# The effective electron mass, band gap and effective hole mass of crystals of two elements from calculation

We calculated the effective electron mass, band gap and effective hole mass of 11 crystals of two elements with r2SCAN+rVV10, using VASP 6.6.1, and collected the results in the table below. All calculations used structures previously relaxed with r2SCAN. The column for mean atomic mass followed from the composition alone and did not depend on the calculations.

```
crystal  structure  mean atomic mass (u)  electron mass (mₑ)  band gap (eV)  hole mass (mₑ)
Sr3Sb4        Fdd2                107.13               0.247          0.484           0.760
ZrC         P6_3mc                 51.62               0.394          0.827           1.128
MnO2        P4_2nm                 28.98               1.238          0.987           1.725
SnC         P6_3mc                 65.36               0.089          1.019           0.227
Ta2O5         Pmm2                 63.13               0.585          2.459           1.800
Nb2O5         Pmmn                 37.97               0.662          2.692           2.175
Ta2O5         C2/c                 63.13               1.969          3.599           3.866
HfO2        rutile                 70.16               0.762          4.506           1.910
HfO2        P2_1/c                 70.16               1.365          4.572           2.509
SiO2        rutile                 20.03               0.441          6.461           1.234
Al2O3         R-3c                 20.39               0.393          7.133           1.068
```

Across the table, the effective hole mass and the effective electron mass mostly increased together. Against this tendency, the effective hole mass of Nb2O5 (2.175 mₑ) exceeded that of MnO2 (1.725 mₑ), while the effective electron mass of Nb2O5, at 0.662 mₑ, was smaller than that of MnO2, at 1.238 mₑ. Among these crystals, the effective electron mass was largest for Ta2O5 (C2/c), with 1.969 mₑ, and smallest for SnC, with 0.089 mₑ.